# Results for films with (11-20) faces: electron affinity and minimum direct gap

Calculated values of electron affinity and minimum direct gap are given below for 14 films with (11-20) faces. All calculations were performed with PBE in VASP 6.6.1.

| crystal | crystal structure | film | electron affinity (eV) | minimum direct gap (eV) |
|---|---|---|---|---|
| In2CO(11-20) | R3m | 3.7 Å | 4.594 | 1.1 |
| Al4SbAs3(11-20) | R3m | 10.4 Å | 4.448 | 0.9 |
| Si2GeC(11-20) | P3m1 | 7.1 Å | 4.355 | 0.4 |
| Si(11-20) | R-3 | 16.5 Å, H-capped | 4.097 | 0.4 |
| GePb4C3(11-20) | P3m1 | 3.9 Å | 4.041 | 0.7 |
| Zn6Cd2S7O(11-20) | – | 8 Å, O at the surface | 4.008 | 1.9 |
| Cd5Te4S(11-20) | R3m | 6.9 Å | 3.948 | 1.5 |
| GaIn2SbP2(11-20) | P3m1 | 8.5 Å | 3.946 | 0.9 |
| Ga2SbAs(11-20) | P3m1 | 4.2 Å | 3.729 | 1.5 |
| CuAuI2(11-20) | P3m1 | 6.7 Å | 3.520 | 1.7 |
| Zn5Se2S3(11-20) | R3m | 3.9 Å | 3.265 | 2.8 |
| LiO(11-20) | P6_3/mmc | 4.7 Å | 2.481 | 1.9 |
| YSc2AlN4(11-20) | R3m | 8.0 Å | 1.975 | 1.8 |
| LaAgO2(11-20) | P6_3/mmc | 7.7 Å | 1.851 | 2.5 |

Where the electron affinity is larger, the minimum direct gap is usually smaller. Not all crystals follow this pattern. For In2CO(11-20), the electron affinity is 4.594 eV and thus larger than the 4.097 eV of Si(11-20), while the minimum direct gap of In2CO(11-20) (1.1 eV) is larger than that of Si(11-20) (0.4 eV). At the top of the range in electron affinity stands In2CO(11-20) with 4.594 eV. At the bottom stands LaAgO2(11-20) with 1.851 eV. The crystals GePb4C3(11-20) and Zn6Cd2S7O(11-20) have nearly the same electron affinity (4.041 eV and 4.008 eV) but clearly different values of minimum direct gap (0.7 eV and 1.9 eV).